For 12 crystals of space group I4/mmm, the Fermi velocity and density of states near the Fermi level were calculated with revTPSS, using VASP, and are given below. The crystal structures had been relaxed with PBEsol before these calculations. The mean atomic mass was obtained from the formula of each crystal, not from the calculations.

```
crystal  mean Fermi velocity (×10⁵ m/s)  DOS within 0.2 eV of the Fermi level (states/eV per atom)  mean atomic mass (u)
AlIn3                            12.249                                                      0.408                    93
TaNi3                             4.397                                                      0.374                    89
TaPd3                             5.402                                                      0.350                   125
ScAg2                             5.257                                                      0.394                    87
Li3Al                             6.637                                                      0.392                    12
AlHg3                            12.667                                                      0.336                   157
NbPd3                             4.649                                                      0.458                   103
ScZn2                             4.489                                                      0.720                    59
Mn3Ga                             3.105                                                      0.745                    59
ScCu2                             5.070                                                      0.382                    57
VPd3                              3.093                                                      0.785                    93
NbNi3                             4.094                                                      0.409                    67
```

In most cases, a higher density of states near the Fermi level went with a lower Fermi velocity. The tendency did not hold for AlIn3 and TaNi3. AlIn3 had a density of states near the Fermi level of 0.408 states/eV per atom and a Fermi velocity of 12.249 ×10⁵ m/s, while TaNi3 had 0.374 states/eV per atom and 4.397 ×10⁵ m/s, so the higher density of states near the Fermi level came with the higher Fermi velocity. A further exception was found for ScZn2 and NbNi3: ScZn2 had the higher density of states near the Fermi level (0.720 states/eV per atom against 0.409 states/eV per atom), yet its Fermi velocity was higher than that of NbNi3 (4.489 ×10⁵ m/s against 4.094 ×10⁵ m/s). The Fermi velocity increased at every step down the group in the series VPd3 3.093 ×10⁵ m/s, NbPd3 4.649 ×10⁵ m/s, TaPd3 5.402 ×10⁵ m/s.